Summary of lattice parameter a, density and bulk modulus in crystals of the Cu3Au type

Below are lattice parameter a, density and bulk modulus of 7 crystals of the Cu3Au type, all computed with vdW-DF-C09 using SIESTA 5.4.2.

```
crystal  a (Å)  density (g/cm³)  bulk modulus (GPa)
VRh3      3.77             11.2               284.7
Ni3Si     3.47              8.1               229.9
VAu3      4.07             15.8               159.2
FeNi3     3.49              9.0               222.7
Fe3Si     3.54              7.3               233.1
VRu3      3.77             11.0               309.3
Ni3Pt     3.61             13.1               239.9
```

Of all entries, VRu3 has the highest bulk modulus, at 309.3 GPa, and VAu3 the lowest, at 159.2 GPa. Sorting by the bulk modulus gives no clear trend in the lattice parameter a.